The table lists the formation energy and lattice parameter a of 7 crystals of space group P-6m2 that contain arsenic, calculated with PBE+D3 in CP2K. The mean atomic mass follows directly from each formula.

| crystal | formation energy (eV/atom) | mean atomic mass (u) | a (Å) |
|---|---|---|---|
| Hg3AsP | 0.278 | 141.53 | 4.29 |
| Ba2Ag2AsP | -0.791 | 99.38 | 4.57 |
| Cd3AsP | 0.008 | 88.63 | 4.33 |
| Zn3AsP | -0.125 | 60.41 | 4.01 |
| Cu3AsP | 0.223 | 59.31 | 3.82 |
| AlBAs2 | 0.616 | 46.91 | 3.81 |
| AlBAsN | -0.199 | 31.68 | 3.25 |

The largest lattice parameter a in the table belongs to Ba2Ag2AsP, 4.57 Å, the smallest to AlBAsN, 3.25 Å. Crystals with a higher mean atomic mass mostly have a larger lattice parameter a as well. Compare Hg3AsP with Ba2Ag2AsP: mean atomic mass 141.53 u against 99.38 u, lattice parameter a 4.29 Å against 4.57 Å. The mean atomic mass of Hg3AsP is higher, and still its lattice parameter a is smaller. The series Zn3AsP 4.01 Å, Cd3AsP 4.33 Å, Hg3AsP 4.29 Å replaces one element by the next in its group, yet the lattice parameter a follows no single direction.